### Table of work function and density of states near the Fermi level for films that contain palladium

For this report I calculated the work function and density of states near the Fermi level of 6 films that contain palladium with PBE, using GPAW, and the results are collected in the table.

<table>
<tr><th>crystal</th><th>crystal structure</th><th>film</th><th>work function (eV)</th><th>DOS within 0.2 eV of the Fermi level (states/eV per atom)</th></tr>
<tr><td>PdBi(10-10)</td><td>NiAs type</td><td>11.2 Å</td><td>4.23</td><td>0.69</td></tr>
<tr><td>AlPd(001)</td><td>P2_13</td><td>4.9 Å</td><td>4.57</td><td>0.53</td></tr>
<tr><td>NiPdSiGe(100)</td><td>Pmn2_1</td><td>10.1 Å</td><td>4.59</td><td>0.39</td></tr>
<tr><td>ScZnAlPd(110)</td><td>F-43m</td><td>6.8 Å</td><td>3.98</td><td>0.64</td></tr>
<tr><td>LaPd2Ge2(100)</td><td>I4/mmm</td><td>4.4 Å</td><td>4.00</td><td>0.84</td></tr>
<tr><td>Pd2Rh(100)</td><td>C2/m</td><td>20.2 Å</td><td>5.24</td><td>2.22</td></tr>
</table>

Of all the crystals in the table, Pd2Rh(100) has the largest work function (5.24 eV) and ScZnAlPd(110) the smallest (3.98 eV). The density of states near the Fermi level and the work function do not seem to be related in any clear way here.